We ran LDA calculations in the unnamed plane-wave code on 9 crystals that contain oxygen, and the table shows the resulting band gaps. The mean atomic mass is included for reference and is fixed by the formula, not by any calculation.

| crystal | band gap (eV) | mean atomic mass (u) |
|---|---|---|
| NaOH (Pbcm) | 3.7 | 13.33 |
| MgO (Pm-3n) | 2.9 | 20.15 |
| AlPO4 (P2_1) | 5.5 | 20.33 |
| CrO3 (Ama2) | 1.9 | 25.00 |
| TiO2 (Pbca) | 2.3 | 26.62 |
| LaCrO3 (cubic perovskite) | 0.6 | 47.78 |
| SnO2 (Pm) | 1.1 | 50.24 |
| SnO2 (Pbcn) | 1.5 | 50.24 |
| PbO2 (I4_1/amd) | 0.0 | 79.73 |

The mean atomic mass and the band gap broadly move in opposite directions here, with a higher mean atomic mass typically paired with a smaller band gap. One exception to this is SnO2 (Pbcn), which has a higher mean atomic mass than LaCrO3 (50.24 u against 47.78 u), yet its band gap of 1.5 eV is larger than the 0.6 eV of LaCrO3.

Band gaps calculated with LDA are usually smaller than measured ones.